The table lists the band gap, static permittivity and electronic permittivity of 14 crystals that contain lithium, calculated with PBEsol in VASP 6.6.1.

| crystal | structure | band gap (eV) | static relative permittivity | electronic relative permittivity |
|---|---|---|---|---|
| LiMgSb | P6_3mc | 1.0 | 18.4 | 10.919 |
| Li2Ga2TeO3 | C2 | 1.9 | 12.3 | 4.361 |
| K2Li2HfTiN4 | I-42m | 2.1 | 11.6 | 5.392 |
| RbLiO | Pnma | 2.4 | 11.4 | 3.241 |
| LiBeN | P2_1/c | 2.6 | 9.4 | 4.538 |
| Li3TaS4 | P-43m | 3.2 | 3.9 | 3.052 |
| NaLi5S3 | Imm2 | 3.3 | 8.3 | 3.868 |
| Li4GeO4 | Cmcm | 4.2 | 7.1 | 2.995 |
| Li3AsO4 | Pmn2_1 | 4.2 | 5.7 | 2.848 |
| LiAsF6 | R-3 | 5.3 | 5.5 | 2.059 |
| LiCl | wurtzite | 5.8 | 4.6 | 2.540 |
| Li3PO4 | I-42m | 5.9 | 5.5 | 2.590 |
| LiAlO2 | I4_1/amd | 6.0 | 14.4 | 3.213 |
| LiYF4 | I4_1/a | 8.0 | 8.1 | 2.366 |

Of the crystals listed, LiMgSb has the highest static permittivity, at 18.4, and Li3TaS4 the lowest, at 3.9. On the whole, the static permittivity is higher where the electronic permittivity is higher, although the tendency is not strict. An exception is seen for Li3TaS4 and LiYF4: Li3TaS4 has the higher electronic permittivity of the two (3.052 against 2.366), yet its static permittivity is lower (3.9 against 8.1). With PBEsol, band gaps are usually found to be smaller than measured values.